The values in the following table are the ionisation energy, electron affinity and minimum direct gap of 9 films that contain oxygen. I obtained them from vdW-DF calculations carried out in SIESTA. Before these calculations I relaxed the crystal structures with a different method, PBE.

```
crystal          crystal structure    film  ionisation energy (eV)  electron affinity (eV)  minimum direct gap (eV)
BiVO4(110)                I4_1/amd   7.8 Å                     7.4                   5.229                      2.2
PbSbAsO6(11-20)               P312  10.4 Å                     7.3                   4.800                      2.5
V2Cd2O7(110)                  C2/m  16.6 Å                     7.2                   4.605                      2.7
TiO2(001)                   rutile   7.4 Å                     5.5                   4.065                      1.6
AlGaO3(100)                   C2/m   5.9 Å                     7.0                   3.992                      3.0
MgGeO3(001)                   C2/c   5.1 Å                     6.3                   3.702                      2.7
Ba2CaMoO6(110)               Fm-3m  12.0 Å                     4.8                   2.794                      2.1
LiTaO3(11-20)                  R3c   5.2 Å                     6.4                   2.557                      3.8
Al2O3(0001)                   R-3c   4.4 Å                     5.8                   2.437                      3.4
```

- Where one crystal has a higher ionisation energy than another, its electron affinity is usually larger too.
- The tendency does not hold for LiTaO3(11-20) and TiO2(001): with 6.4 eV the ionisation energy of LiTaO3(11-20) is higher than the 5.5 eV of TiO2(001), while the electron affinity of LiTaO3(11-20), 2.557 eV, is smaller than that of TiO2(001), 4.065 eV.
- Another case that does not fit is Al2O3(0001) compared with Ba2CaMoO6(110). With 5.8 eV against 4.8 eV, Al2O3(0001) has the higher ionisation energy, and still its electron affinity of 2.437 eV is smaller than the 2.794 eV I obtain for Ba2CaMoO6(110).